Using VASP with r2SCAN, the density of states near the Fermi level and substitution energy were computed for 10 point defects in crystals that contain selenium. The table below summarises the results.

```
crystal	crystal structure	defect	DOS within 0.4 eV of the Fermi level (states/eV per atom)	substitution energy (eV)
Ti5Se4	I4/m	Sn-doped, cell of 27 atoms	0.7	3.2
Hf3Te2Se2S2	–	Bi-doped, sheet, cell of 27 atoms	0.1	1.9
La2SeS	P4/mmm	Te-doped, cell of 32 atoms	0.6	1.3
PtSe	P4_2/mmc	Sb-doped, cell of 32 atoms	0.4	1.2
BiAsSe	Pnma	Sn-doped, cell of 24 atoms	0.2	0.4
Rh3Pb2Se2	R-3m	Mn-doped, cell of 28 atoms	0.4	0.0
Cu3AsSe4	I-42m	Cl-doped, cell of 32 atoms	0.4	-0.8
Cu3SbSe4	I-42m	Sn-doped, cell of 32 atoms	0.3	-1.0
Cr3Se4	P-1	Ti-doped, cell of 28 atoms	0.4	-1.1
KNi2Se2	I4/mmm	Mg-doped, cell of 25 atoms	0.9	-1.7
```

Across these crystals, the density of states near the Fermi level varied without any evident pattern with respect to the substitution energy.